Results for crystals of space group P-3m1: density and volume per atom

Calculations with LDA in CP2K 2026.2 provided the density and volume per atom of the 9 crystals of space group P-3m1 collected in the following table. The mean atomic mass given in the table is not a result of the calculations. It follows directly from the chemical formula.

| crystal | mean atomic mass (u) | density (g/cm³) | volume per atom (Å³) |
|---|---|---|---|
| BiTe | 168 | 8.43 | 33.160 |
| Ge2Bi2Te5 | 133 | 7.45 | 29.765 |
| GaInTe2 | 110 | 5.73 | 31.835 |
| Mo2TeSe3 | 93 | 7.38 | 20.880 |
| MoTeS | 85 | 6.85 | 20.642 |
| GaInBi2O6 | 70 | 7.94 | 14.601 |
| MoSeS | 69 | 6.27 | 18.284 |
| GaInS2 | 62 | 4.52 | 22.824 |
| Al2Ge2O5 | 31 | 4.85 | 10.628 |

The volume per atom ranges from 10.628 Å³ for Al2Ge2O5 to 33.160 Å³ for BiTe. A larger volume per atom is, for the most part, accompanied by a higher mean atomic mass. GaInS2 and MoTeS do not follow the tendency. The volume per atom is 22.824 Å³ for GaInS2 and 20.642 Å³ for MoTeS, so larger for GaInS2, while the mean atomic mass of GaInS2 (62 u) is lower than that of MoTeS (85 u). A comparison of averages gives a mean volume per atom of 27.256 Å³ for the 5 crystals that contain tellurium, against 16.584 Å³ for all other entries.